**Fermi velocities for a set of crystals that contain nitrogen**

Below are Fermi velocities of 10 crystals that contain nitrogen, calculated with WC using SIESTA 5.4.2. Only the mean atomic mass is not calculated. It is fixed by the formula.

| crystal | structure | mean Fermi velocity (×10⁵ m/s) | mean atomic mass (u) |
|---|---|---|---|
| TiN | rock salt | 7.3 | 30.9 |
| NbVCN | P-6m2 | 4.5 | 42.5 |
| NbMoN2 | P-3m1 | 6.1 | 54.2 |
| MoN | NiAs type | 6.9 | 55.0 |
| ZrRuSiN | R3m | 2.2 | 58.6 |
| Sr2N | R-3m | 5.1 | 63.1 |
| HfNbN2 | P-6m2 | 4.7 | 74.9 |
| NbWCN | P-6m2 | 5.0 | 75.7 |
| TiWN | P3m1 | 5.4 | 81.9 |
| ZrWN | P3m1 | 6.2 | 96.4 |

No clear trend links mean atomic mass to Fermi velocity in this set. TiN and ZrRuSiN mark the two ends of the range in Fermi velocity, with 7.3 ×10⁵ m/s and 2.2 ×10⁵ m/s.